# Point defects in crystals that contain vanadium and their distance to the site's neighbours and change in volume per atom

The table below lists 9 point defects in crystals that contain vanadium with their distance to the site's neighbours and change in volume per atom. All values were calculated with PBEsol in VASP.

```
crystal    crystal structure                      defect  mean distance to neighbours (Å)  change in volume (%)
Ta2Nb3VN6               P3m1                     16.7% O                             2.26                 1.424
VWCN                     R3m                       25% O                             2.28                 1.337
TaNbV2O10                 P4   N-doped, cell of 28 atoms                             1.87                 0.830
Ti3V2Si3            P6_3/mcm   W-doped, cell of 32 atoms                             2.56                 0.802
CaVO2                   C2/m  Nb-doped, cell of 32 atoms                             2.22                 0.475
VCo2WSi2              Pmc2_1                      25% Ni                             2.58                 0.426
VAlFe2               Heusler  Mn-doped, cell of 32 atoms                             2.44                 0.237
TaVP2                     C2                    16.7% Fe                             2.41                -0.416
VWC2                    Pmm2                    12.5% Cr                             2.10                -0.624
```

Sorting by distance to the site's neighbours does not bring any clear order into change in volume per atom for this set. VCo2WSi2 with 25% Ni comes out on top in distance to the site's neighbours, at 2.58 Å, while N-doped TaNbV2O10 sits at the bottom with 1.87 Å.